Results for crystals of space group R-3m: density and elastic constant C12

This table collects calculated density and elastic constant C12 for 15 crystals of space group R-3m, obtained with PBEsol in Quantum ESPRESSO 7.5. Mean atomic masses are taken from the formulas, while all other values are calculated.

| crystal | density (g/cm³) | C12 (GPa) | mean atomic mass (u) |
|---|---|---|---|
| Li4AsCl | 2.027 | 14 | 23.02 |
| KLaTe2 | 4.790 | 15 | 108.30 |
| KScTe2 | 4.511 | 18 | 84.81 |
| KAsS2 | 3.307 | 21 | 44.53 |
| Mg | 1.786 | 28 | 24.30 |
| NaScS2 | 2.789 | 32 | 33.02 |
| LiInS2 | 4.221 | 36 | 46.47 |
| SrCa3O4 | 3.936 | 61 | 33.98 |
| KTlO2 | 7.359 | 79 | 68.87 |
| BaHgF4 | 6.814 | 79 | 68.99 |
| GaInCu2O4 | 6.396 | 88 | 46.95 |
| Y3InN4 | 6.569 | 103 | 54.70 |
| NaLiCo2O4 | 5.108 | 106 | 26.47 |
| NiCu | 9.448 | 143 | 61.12 |
| ZrGeO4 | 6.288 | 178 | 37.98 |

The elastic constant C12 ranges from 14 GPa for Li4AsCl to 178 GPa for ZrGeO4. Where the elastic constant C12 is higher, the density is usually higher too. NaScS2 has a higher elastic constant C12 than KLaTe2 (32 GPa against 15 GPa), yet its density is lower: 2.789 g/cm³ against 4.790 g/cm³. The 5 crystals that contain oxygen have a mean elastic constant C12 of 102 GPa, the others a mean of 49 GPa.